9 films that contain cobalt, density of states near the Fermi level and net spin moment per atom. All values calculated with LDA in VASP 6.6.1. All crystal structures come from a prior relaxation with PBEsol.

```
crystal        crystal structure                    film  DOS within 0.2 eV of the Fermi level (states/eV per atom)  net moment per atom (μB)
CoSi(110)              CsCl type                   7.8 Å                                                       0.76                     0.001
Al2Co(11-20)           CdI2 type                   5.5 Å                                                       0.94                     0.211
Co2B(101)                 I4/mcm                   6.4 Å                                                       1.30                     0.626
AlCoCu(110)         half-Heusler                   3.9 Å                                                       0.98                     0.191
CaCo2As2(101)             I4/mmm                  11.0 Å                                                       0.76                     0.000
CoWSi(110)                     –   8 Å, W at the surface                                                       1.22                     0.000
Co2C(100)                   Pnnm                   6.5 Å                                                       1.07                     0.253
ThCo2As2(100)             P4/nmm                   8.3 Å                                                       0.82                     0.055
CoPd(10-10)                    –  9 Å, Co at the surface                                                       1.68                     1.093
```

In most cases, the larger the net spin moment per atom, the higher the density of states near the Fermi level. Al2Co(11-20) and CoWSi(110) depart from this. The net spin moment per atom of Al2Co(11-20) is larger (0.211 μB against 0.000 μB), but its density of states near the Fermi level is lower (0.94 states/eV per atom against 1.22 states/eV per atom).